Calculated shear modulus and longitudinal speed of sound of crystals that contain aluminium

The shear modulus and longitudinal speed of sound reported here for 9 crystals that contain aluminium are calculated values. They were obtained with SevenNet, using SevenNet-0. The mean atomic mass is not a calculated quantity. It follows directly from the chemical formula.

| crystal | structure | shear modulus (GPa) | mean atomic mass (u) | longitudinal speed of sound (km/s) |
|---|---|---|---|---|
| AlGaBAs3 | P3m1 | 32.5 | 55.4 | 5.0 |
| Al4Ni3Ag | P4/mmm | 34.6 | 49.0 | 5.5 |
| AlRu2Si | P4/mmm | 68.7 | 64.3 | 6.4 |
| GaAlAs2 | I-42d | 30.0 | 61.6 | 4.9 |
| NaLiAl2Si4O12 | C2 | 72.4 | 19.4 | 8.3 |
| Li3AlGa2O6 | C2/m | 66.4 | 23.6 | 7.0 |
| Al2BBiO6 | C2 | 37.4 | 37.0 | 5.1 |
| AlCu | R-3m | 31.4 | 45.3 | 5.3 |
| Al2CuAg | P-6m2 | 19.5 | 56.3 | 4.6 |

In general, a higher longitudinal speed of sound is accompanied by a higher shear modulus. Counter to this tendency, the shear modulus of Al4Ni3Ag (34.6 GPa) is lower than that of Al2BBiO6 (37.4 GPa), even though the longitudinal speed of sound of Al4Ni3Ag is higher (5.5 km/s vs 5.1 km/s). The shear modulus is highest for NaLiAl2Si4O12 (72.4 GPa) and lowest for Al2CuAg (19.5 GPa). A mean shear modulus of 58.7 GPa is obtained for the 3 crystals that contain oxygen, compared with 36.1 GPa for the rest.